The table lists distance to the site's neighbours and change in volume per atom for 11 point defects in crystals that contain germanium. All values were calculated with SevenNet-l3i5 in SevenNet.

```
crystal     crystal structure                                                             defect  mean distance to neighbours (Å)  change in volume (%)
HfGeO4                 I4_1/a                                         Ga-doped, cell of 24 atoms                           1.8773                 1.047
Si5Ge2SnC4               P3m1                                                             20% Ga                           2.0686                 1.907
GeNi2O4                spinel                                         Pb-doped, cell of 28 atoms                           2.0926                 4.524
Ge3N4                  P6_3/m                                         Bi-doped, cell of 28 atoms                           2.1292                 3.742
TiGeO4                 I4_1/a                                          V-doped, cell of 24 atoms                           2.1428                −0.060
Si4GeC5                   R3m                                         Bi-doped, cell of 40 atoms                           2.1900                 3.302
Si5GeC6                  P3m1                                          P-doped, cell of 48 atoms                           2.2047                 2.272
Si9Ge5                   Imm2                                                            5.56% P                           2.4364                 0.072
Si5Ge3                     Pm                                         Al-doped, cell of 32 atoms                           2.4749                 1.212
Si2Ge3Sn                I-4m2  As-doped, +1% biaxial strain in the (001) plane, cell of 30 atoms                           2.5930                 0.376
Si4Ge                    R-3m                                                           12.5% Mg                           2.7083                 6.888
```

At the top for distance to the site's neighbours stands Si4Ge with 12.5% Mg, with 2.7083 Å. At the bottom stands Ga-doped HfGeO4, with 1.8773 Å. The distance to the site's neighbours does not follow the change in volume per atom in any clear way. The crystals that contain silicon, 7 of them, have a mean distance to the site's neighbours of 2.3823 Å. For those that do not, it is 2.0605 Å.